Using MACE and MACE-MPA-0, I worked out the elastic constant C44, longitudinal speed of sound, Young's modulus and elastic constant C12 of 12 crystals that contain hafnium. The results are gathered in the table.

\begin{tabular}{lrrrr}
\hline
crystal & C44 (GPa) & longitudinal speed of sound (km/s) & Young's modulus (GPa) & C12 (GPa) \\
\hline
ZrHf4C4O (R3m) & 148.2 & 6.37 & 395.4 & 152.98 \\
Hf3Si3N8 (R-3m) & 127.4 & 7.42 & 352.6 & 149.09 \\
Hf3AlC2 (P6\_3/mmc) & 110.0 & 5.60 & 288.1 & 96.16 \\
Hf5P4C (R-3m) & 109.8 & 4.91 & 205.8 & 77.10 \\
Zr3HfW2N6 (P-3m1) & 89.2 & 6.05 & 269.6 & 151.27 \\
Sr2HfPbO6 (P4/m) & 76.2 & 5.59 & 190.4 & 84.34 \\
HfPbO3 (cubic perovskite) & 73.9 & 5.36 & 222.4 & 99.32 \\
ZrHfPb2O6 (P4/mmm) & 65.9 & 5.55 & 206.6 & 134.92 \\
HfVCrN3 (I4mm) & 61.3 & 6.15 & 234.6 & 198.49 \\
SrHfSi3O9 (P-6c2) & 52.9 & 6.42 & 134.0 & 61.42 \\
HfPt (CsCl type) & 52.1 & 3.57 & 90.7 & 160.77 \\
ZrHfSn2O8 (P-4m2) & 16.0 & 5.67 & 89.3 & 98.61 \\
\hline
\end{tabular}

The highest elastic constant C44 in the table belongs to ZrHf4C4O, at 148.2 GPa, and the lowest to ZrHfSn2O8, at 16.0 GPa. The Young's modulus and the elastic constant C44 largely move in step: the higher the one, the higher the other, as a rule. The tendency does not hold for HfVCrN3 compared with Hf5P4C. Although the Young's modulus of HfVCrN3 is higher (234.6 GPa against 205.8 GPa), its elastic constant C44, 61.3 GPa, is lower than the 109.8 GPa of Hf5P4C.